Films with (110) faces: work function and surface energy

For 17 films with (110) faces, work function and surface energy were calculated with PBEsol, using the unnamed plane-wave code. The results are tabulated below.

| crystal | crystal structure | film | work function (eV) | surface energy (J/m²) |
|---|---|---|---|---|
| VNiPt(110) | Pmmm | 4.3 Å | 4.96 | 2.23 |
| PbS(110) | rock salt | 6.3 Å | 4.31 | 0.65 |
| CoSi2(110) | fluorite | 9.4 Å | 4.96 | 2.00 |
| CuPd(110) | CsCl type | 6.3 Å | 5.18 | 1.78 |
| Al2RhOs(110) | Heusler | 16.9 Å | 4.97 | 2.60 |
| Cu2AuSn3(110) | C2/m | 4.1 Å | 4.38 | 0.84 |
| Fe5Co4Ni(110) | P4/mmm | 4.0 Å | 4.88 | 2.48 |
| SrAg2(110) | Imma | 6.0 Å | 3.28 | 0.85 |
| SrCu2Sb2(110) | P4/nmm | 9.0 Å | 4.06 | 0.71 |
| Sc5As4Se(110) | I4/m | 18.1 Å | 3.90 | 1.26 |
| Th3B2C3(110) | P2/m | 10.4 Å | 2.73 | 1.16 |
| V5S4(110) | I4/m | 6.3 Å | 3.67 | 1.11 |
| Co3Ru2Si5(110) | P4/mmm | 6.1 Å | 4.91 | 1.38 |
| Al5Fe3(110) | P4/mmm | 6.2 Å | 4.67 | 2.12 |
| ZnPdRuPb(110) | P4mm | 9.1 Å | 4.43 | 1.00 |
| FeRu2Pb(110) | Heusler | 8.8 Å | 4.49 | 1.61 |
| Ag8Au(110) | I4/mmm | 6.1 Å | 4.43 | 1.16 |

Crystals with a higher surface energy mostly have a larger work function as well. Compare Th3B2C3(110) and PbS(110): surface energy is 1.16 J/m² and 0.65 J/m², work function is 2.73 eV and 4.31 eV. So Th3B2C3(110) has the higher surface energy but the smaller work function. Fe5Co4Ni(110) is also an exception: it has the higher surface energy (2.48 J/m² against 1.78 J/m² for CuPd(110)), yet its work function is smaller, at 4.88 eV against 5.18 eV. At the top of the work function range is CuPd(110) with 5.18 eV. At the bottom is Th3B2C3(110) with 2.73 eV.